I ran rev-vdW-DF2 calculations in VASP for 16 crystals that contain calcium, and the table gives their mean nearest-neighbour distance and band gap.

\begin{tabular}{lrr}
\hline
crystal & mean nearest-neighbour distance (Å) & band gap (eV) \\
\hline
CaClF (P4/nmm) & 2.5521 & 5.59 \\
Ca2SiO4 (I4/mmm) & 1.9431 & 4.35 \\
Ca2MgO3 (Immm) & 2.2490 & 4.15 \\
CaZnBr4 (P2/m) & 2.7078 & 2.75 \\
Ca3SnI8 (P3m1) & 3.1486 & 2.07 \\
CaSnI2F2 (P4mm) & 2.7039 & 2.05 \\
CaTe (rock salt) & 3.1693 & 1.47 \\
CaInH2N (P-6m2) & 2.2019 & 0.52 \\
CaSe4S (Pmn2\_1) & 2.4367 & 0.44 \\
CaCdSnO3 (P4mm) & 2.2438 & 0.16 \\
CaMnCo10 (P6/mmm) & 2.4423 & 0.00 \\
CaTl2C2 (P-3m1) & 2.4304 & 0.00 \\
Ca2Si2Te3S3 (C2/m) & 2.5436 & 0.00 \\
CaCu2Si2 (I4/mmm) & 2.5217 & 0.00 \\
CaSi2 (I4/mmm) & 2.4537 & 0.00 \\
CaRuN2 (R3m) & 1.9734 & 0.00 \\
\hline
\end{tabular}

Of the crystals in the table, CaTe has the largest mean nearest-neighbour distance, at 3.1693 Å, and Ca2SiO4 has the smallest mean nearest-neighbour distance, at 1.9431 Å. In this table, the band gap and the mean nearest-neighbour distance show no clear relation.